The table lists the product of resistivity and mean free path, lattice parameter a and bulk modulus of 15 crystals with the rock-salt structure, calculated with r2SCAN in the unnamed plane-wave code.

| crystal | resistivity × mean free path (×10⁻¹⁶ Ω m²) | a (Å) | bulk modulus (GPa) |
|---|---|---|---|
| TaC | 7.00 | 4.46 | 340.53 |
| HfN | 6.58 | 4.53 | 283.57 |
| LuS | 9.37 | 5.36 | 111.31 |
| ScS | 8.69 | 5.21 | 106.92 |
| ScP | 49.33 | 5.32 | 102.60 |
| YS | 10.01 | 5.53 | 100.04 |
| YP | 99.20 | 5.68 | 90.02 |
| InP | 10.56 | 5.49 | 85.55 |
| LaS | 11.30 | 5.89 | 84.56 |
| YAs | 98.63 | 5.82 | 81.71 |
| SnP | 9.23 | 5.55 | 81.51 |
| SnAs | 9.62 | 5.75 | 72.55 |
| ScSb | 50.12 | 5.88 | 70.59 |
| LaTe | 14.19 | 6.49 | 58.12 |
| InSe | 10.83 | 5.86 | 57.76 |

Crystals with a higher bulk modulus tend to have a smaller lattice parameter a. Compare LaS and SnAs: bulk modulus 84.56 GPa and 72.55 GPa, lattice parameter a 5.89 Å and 5.75 Å. Despite the higher bulk modulus, LaS has the larger lattice parameter a. The bulk modulus ranges from 57.76 GPa for InSe to 340.53 GPa for TaC.